## Point defects in crystals that contain molybdenum, calculated distance to the site's neighbours and maximum atomic spin moment

Each row gives distance to the site's neighbours and maximum atomic spin moment for one of 7 point defects in crystals that contain molybdenum. The numbers were calculated with PBE+D3(BJ), using the unnamed plane-wave code.

```
crystal	crystal structure	defect	mean distance to neighbours (Å)	max. spin moment of an atom (μB)
TaMo3S8	P-6m2	Fe-doped, cell of 36 atoms	2.3087	1.139
MoS2	P6_3/mmc	Fe-doped, +0.75% biaxial strain in the (0001) plane, cell of 24 atoms	2.3306	1.776
WMoSe2S2	P-6m2	Fe-doped, cell of 24 atoms	2.3453	1.846
VMoTeS3	P3m1	Nb-doped, cell of 24 atoms	2.4049	0.602
VMo3S8	Imm2	Nb-doped, cell of 24 atoms	2.4279	0.189
WMo3Se3S5	Cm	Sb-doped, cell of 24 atoms	2.6055	0.178
VMoS4	P-6m2	I-doped, cell of 24 atoms	2.7299	0.265
```

The distance to the site's neighbours ranges from 2.3087 Å for Fe-doped TaMo3S8 to 2.7299 Å for I-doped VMoS4. The distance to the site's neighbours and the maximum atomic spin moment tend to move in opposite directions. Fe-doped WMoSe2S2 breaks the pattern when set beside Fe-doped TaMo3S8. Its distance to the site's neighbours is larger (2.3453 Å against 2.3087 Å). Its maximum atomic spin moment, however, is larger (1.846 μB against 1.139 μB).